# Calculated volume per atom, density of states near the Fermi level and density of elemental crystals

GPAW was used with PBE to calculate the volume per atom, density of states near the Fermi level and density of 7 elemental crystals. The table gives the results.

```
crystal        volume per atom (Å³)  DOS within 0.2 eV of the Fermi level (states/eV per atom)  density (g/cm³)
Be (P4_2/mnm)                  8.11                                                        0.1             1.84
Ge (Ia-3)                     22.01                                                        0.2             5.48
Cu (Fd-3m)                    12.84                                                        0.3             8.22
Ga (C2/c)                     19.30                                                        0.4             6.00
Ga (bcc)                      19.22                                                        0.4             6.02
Na (Pm-3n)                    37.41                                                        0.5             1.02
Al (Ia-3d)                    23.64                                                        0.8             1.90
```

The density of states near the Fermi level is highest for Al and lowest for Be. The values are 0.8 states/eV per atom and 0.1 states/eV per atom. The volume per atom tends to follow the density of states near the Fermi level. It is mostly larger where the density of states near the Fermi level is higher. Check Ga (bcc) and Ge for yourself. Ga (bcc) has the higher density of states near the Fermi level (0.4 states/eV per atom, against 0.2 states/eV per atom for Ge), yet its volume per atom (19.22 Å³) is smaller than that of Ge (22.01 Å³).